**Crystals that contain tin: c-axis lattice thermal conductivity at 300 K, formation energy and mean nearest-neighbour distance**

For 14 crystals that contain tin, c-axis lattice thermal conductivity at 300 K, formation energy and mean nearest-neighbour distance were calculated with UPET at the PET-MAD-S 1.6 level, and the results are collected below. Only the mean atomic mass does not come from the calculations, since it follows directly from the formula.

```
crystal     structure  c-axis lattice thermal conductivity at 300 K (W/(m K))  formation energy (eV/atom)  mean atomic mass (u)  mean nearest-neighbour distance (Å)
Si11Sn           P3m1                                                      16                       0.075                    36                                2.380
Ge5SnN8          R-3m                                                      35                       0.000                    42                                1.941
Si5Sn            P3m1                                                      22                       0.108                    43                                2.390
Ge2SnN4           R3m                                                      26                       0.033                    46                                1.979
TiSnC2          P-4m2                                                      43                       0.230                    48                                2.094
Ge3Sn3N8         R-3m                                                      36                       0.044                    49                                2.037
Cu2ZnSnS4       I-42m                                                       7                      −0.602                    55                                2.322
Si2Sn        I4_1/amd                                                      32                       0.144                    58                                2.461
Si3Ge4Sn          R3m                                                      14                       0.057                    62                                2.424
Cu2HgSnS4       I-42m                                                       1                      −0.409                    72                                2.358
KSnAs          P6_3mc                                                       2                      −0.510                    78                                2.917
Cu2ZnSnSe4        I-4                                                       6                      −0.478                    78                                2.442
Ge5Sn3            R3m                                                       6                       0.080                    90                                2.561
RbSnAs         P6_3mc                                                       2                      −0.489                    93                                2.966
```

In general, the mean atomic mass is lower where the c-axis lattice thermal conductivity at 300 K is higher, with some exceptions. For Ge3Sn3N8 and Si11Sn, things go the other way: Ge3Sn3N8 leads in c-axis lattice thermal conductivity at 300 K with 36 W/(m K) against 16 W/(m K), but its mean atomic mass is higher, at 49 u compared with 36 u.